Crystals that contain indium: Debye temperature and estimated Vickers hardness

For 16 crystals that contain indium, the Debye temperature and estimated Vickers hardness were calculated with PBE using the unnamed plane-wave code. The results are given in the table.

```
crystal     structure  elastic Debye temperature (K)  estimated Vickers hardness (GPa)
GaIn2Sb3         Imm2                            205                              3.28
AlGa2InSb4         Cm                            234                              3.83
AlIn3Sb2P2         Cm                            253                              4.00
GaIn2As2P        P3m1                            271                              4.50
Ga3In2As5          C2                            280                              4.93
Al2InSbP2        P3m1                            333                              5.07
Ga3InAs2P2       Fmm2                            335                              6.04
GaInP2             Cm                            347                              5.95
AlGaIn2P4          Cm                            361                              5.88
Ga3In2P5           C2                            362                              6.29
Al5InAs5P          Cm                            364                              5.76
GaIn3N4         P-43m                            411                              9.13
AlIn5N6          P31m                            421                              9.30
AlIn3N4            Pm                            441                              9.66
Al3GaIn2N6         P1                            602                             13.86
Al5InN6          P31m                            753                             16.05
```

In general, the estimated Vickers hardness is higher where the Debye temperature is higher. Compared with Ga3InAs2P2, Al5InAs5P has a higher Debye temperature (364 K against 335 K) and nevertheless a lower estimated Vickers hardness (5.76 GPa against 6.04 GPa). A mean Debye temperature of 526 K is found for the 5 crystals that contain nitrogen, and one of 304 K for the rest.